What we had here were 13 elemental crystals, and for each of them we calculated the Debye temperature and volume per atom with PET-OMAD-S, using UPET.

```
crystal        elastic Debye temperature (K)  volume per atom (Å³)
Ba (bcc)                                  98                 58.14
Sr (C2/m)                                132                 52.07
La (fcc)                                  51                 33.76
Te (P4/mmm)                              102                 31.11
Pb (hcp)                                  88                 30.00
Sc (hcp)                                 327                 23.63
As (Pm-3m)                               325                 19.55
Ge (Pm-3m)                               255                 18.86
Pd (R-3m)                                225                 14.58
Ir (hcp)                                 386                 14.04
Rh (fcc)                                 519                 13.48
Cu (P6_3/mmc)                            356                 11.33
Cr (bcc)                                 517                 11.10
```

Crystals whose volume per atom was larger usually had a Debye temperature that was lower, with some exceptions. An exception we marked was Sr. Its volume per atom of 52.07 Å³ was larger than the 30.00 Å³ of Pb, but its Debye temperature of 132 K came out higher than the 88 K of Pb. Looking down the Debye temperature column, Rh came out on top with 519 K, while La was at the other end with 51 K.